The values in this table are density of states near the Fermi level and work function for 7 films that contain aluminium, calculated in CP2K at the PBE+D3(BJ) level. All structures used here come from an earlier relaxation with PBEsol.

```
crystal          crystal structure    film  DOS within 0.2 eV of the Fermi level (states/eV per atom)  work function (eV)
Al3Cu2(010)                   C2/m  13.1 Å                                                        0.3                4.15
AlGa2Sb2As(100)              I-4m2   8.0 Å                                                        0.5                4.40
Al3Cu(10-10)                 P-3m1   7.2 Å                                                        0.3                4.12
AlBPN(010)                      Cm   4.6 Å                                                        0.3                4.32
Al5Cu3Ag2(010)                C2/m   6.2 Å                                                        0.4                4.59
AlAg(11-20)                   R-3m  10.2 Å                                                        0.4                4.29
NaAlSi(100)                 P4/nmm  16.4 Å                                                        0.1                3.56
```

The work function and the density of states near the Fermi level broadly move together here. A larger work function usually means a higher density of states near the Fermi level, though not in every case. An example that does not fit is AlBPN(010) against AlAg(11-20): 4.32 eV against 4.29 eV in work function, but 0.3 states/eV per atom against 0.4 states/eV per atom in density of states near the Fermi level, so the density of states near the Fermi level of AlBPN(010) is lower.